# Crystals of space group P6_3/mmc: density and minimum optical phonon frequency

This table covers 8 crystals of space group P6_3/mmc. It shows density and minimum optical phonon frequency. Each value is a MACE-MPA-0+D3(BJ) result from MACE.

```
crystal,density (g/cm³),min. optical phonon at Γ (cm⁻¹)
GaS,3.826,25
MoS2,4.990,23
Ge,5.248,73
InSe,5.301,16
GaCuO2,6.140,48
WS2,7.654,22
LuGaO3,8.155,75
WSe2,9.184,22
```

Of all the crystals here, LuGaO3 has the highest minimum optical phonon frequency. Its value is 75 cm⁻¹. The lowest minimum optical phonon frequency is that of InSe, 16 cm⁻¹. In this table, minimum optical phonon frequency and density show no clear relation. A mean minimum optical phonon frequency of 23 cm⁻¹ holds for the 3 crystals that contain sulfur. The remaining crystals average 47 cm⁻¹.